None of the values below were measured. The band gaps of these 9 crystals of space group Cm were calculated with PBE+D3(BJ) in Quantum ESPRESSO 7.5. These values rest on structures that had already been relaxed with a different method, PBEsol. Unlike the other columns, the mean atomic mass needs no calculation, since the formula alone fixes it.

| crystal | mean atomic mass (u) | band gap (eV) |
|---|---|---|
| MgZn2Be2O5 | 25 | 2.398 |
| AlGaIn2O6 | 42 | 1.511 |
| Al4GaAs5 | 55 | 1.272 |
| B8P3N5 | 16 | 1.089 |
| Ga3As2P | 65 | 0.874 |
| AlB5As2P4 | 30 | 0.717 |
| CsKSe3 | 82 | 0.684 |
| AlIn5As2P4 | 73 | 0.667 |
| SnPI | 92 | 0.462 |

- As a rule, the band gap falls as the mean atomic mass rises in this table.
- Not every pair fits. With a mean atomic mass of 42 u, AlGaIn2O6 is ahead of B8P3N5 at 16 u, but its band gap of 1.511 eV is larger than the 1.089 eV of B8P3N5.
- Looking at band gap alone, MgZn2Be2O5 leads with 2.398 eV, and SnPI trails with 0.462 eV.
- Split the table in two. The 5 crystals that contain phosphorus average 0.762 eV in band gap, the remainder 1.466 eV.

Band gaps calculated with PBE+D3(BJ) usually come out smaller than measured ones.